## Results for crystals of space group C2/m that contain germanium: band gap, shear modulus and Debye temperature

For 10 crystals of space group C2/m that contain germanium, the band gap, shear modulus and Debye temperature come from calculations with r2SCAN in the unnamed plane-wave code. The table collects them.

```
crystal,band gap (eV),shear modulus (GPa),elastic Debye temperature (K)
Si3GeO8,4.901,203.46,1061.68
Sr4GeSnO8,3.525,76.30,502.21
GeSn3O8,1.762,107.13,586.84
Ca6Ge2SO,0.925,24.76,331.56
Si3Ge,0.680,65.98,548.78
GeSnSeS3,0.466,31.13,307.38
ReGe2,0.000,105.15,397.40
GeSn2Se4,0.000,18.38,202.23
GeSn2Te4,0.000,16.38,171.67
IrGe,0.000,92.83,343.07
```

In general, a higher Debye temperature goes with a higher shear modulus. Compare Si3Ge with ReGe2. The Debye temperature is 548.78 K for Si3Ge and 397.40 K for ReGe2. The shear modulus is 65.98 GPa for Si3Ge and 105.15 GPa for ReGe2, so it is lower for the crystal with the higher Debye temperature. Of all crystals in the table, Si3GeO8 has the highest shear modulus and GeSn2Te4 the lowest.